**Computed values of volume per atom and formation energy, crystals that contain antimony**

Here you find 15 crystals that contain antimony, each with its volume per atom and formation energy. These numbers come from MACE-MPA-0 calculations run in MACE.

| crystal | structure | volume per atom (Å³) | formation energy (eV/atom) |
|---|---|---|---|
| In4Sb2AsP | Pm | 31.78 | -0.1612 |
| GaSb | zinc blende | 29.84 | -0.1609 |
| AlGa2InSb3As | Cm | 29.64 | -0.1768 |
| ReSb4 | P-1 | 26.57 | 0.2188 |
| GaSb2P3 | P-6m2 | 25.79 | 0.2023 |
| GeSb | P4/mmm | 25.37 | 0.2313 |
| LaOs4Sb12 | Im-3 | 24.47 | -0.2017 |
| Gd4BiSbC4 | P4/mmm | 20.96 | 0.2447 |
| RhIr3Sb4Se4 | R3 | 20.38 | -0.4814 |
| Ag3Sb | Pmm2 | 20.24 | 0.0641 |
| Sc2Nb2AlGa3Sb4 | Cm | 20.03 | -0.2938 |
| Ta3Sb | Pm-3n | 18.51 | -0.0921 |
| Li18SbAs5 | P-62m | 16.87 | -0.6885 |
| B3SbAs2 | Imm2 | 15.24 | 0.1638 |
| B4SbAsP2 | Cm | 13.86 | -0.0005 |

Of all crystals here, Li18SbAs5 comes out with the lowest formation energy, -0.6885 eV/atom. At the other end is Gd4BiSbC4, with 0.2447 eV/atom. For these crystals, the volume per atom and the formation energy appear to be unrelated.

Keep in mind that calculations like these don't show whether all of these crystals can actually be made. Some of them exist only on paper.